Listed in this table are 8 films that contain cobalt, together with their maximum atomic spin moment, work function and density of states near the Fermi level. All values were calculated with LDA using VASP. All structures used here were first relaxed with PBEsol.

| crystal | crystal structure | film | max. spin moment of an atom (μB) | work function (eV) | DOS within 0.2 eV of the Fermi level (states/eV per atom) |
|---|---|---|---|---|---|
| MnCoSi(100) | Pnma | 5.6 Å | 3.18 | 4.33 | 0.831 |
| CrCo2Si(110) | Heusler | 5.9 Å | 2.32 | 5.02 | 1.381 |
| CoPt(11-20) | WC type | 6.7 Å | 1.91 | 5.27 | 1.489 |
| AlCoPt(100) | I4mm | 6.9 Å | 1.76 | 4.97 | 0.915 |
| CoCu2(001) | I4/mmm | 11.0 Å | 1.45 | 4.99 | 0.969 |
| Co2C(100) | Pnnm | 8.6 Å | 0.74 | 4.98 | 1.045 |
| AlCoCu(110) | half-Heusler | 3.9 Å | 0.58 | 4.58 | 0.984 |
| Al2CoAg(110) | P4/mmm | 8.1 Å | 0.00 | 4.96 | 0.501 |

Of the crystals in the table, CoPt(11-20) has the highest density of states near the Fermi level, at 1.489 states/eV per atom, and Al2CoAg(110) the lowest, at 0.501 states/eV per atom. The density of states near the Fermi level generally increases with the work function. Where the work function is larger, the density of states near the Fermi level is for the most part higher too.

An exception is found in AlCoPt(100) and AlCoCu(110). The work function of AlCoPt(100) is larger (4.97 eV against 4.58 eV), but its density of states near the Fermi level, at 0.915 states/eV per atom, is lower than that of AlCoCu(110), at 0.984 states/eV per atom. AlCoPt(100) and Al2CoAg(110) have nearly the same work function (4.97 eV and 4.96 eV) but clearly different values of density of states near the Fermi level (0.915 states/eV per atom and 0.501 states/eV per atom). The mean density of states near the Fermi level is 0.800 states/eV per atom for the 3 crystals that contain aluminium, as against 1.143 states/eV per atom for the rest of the table.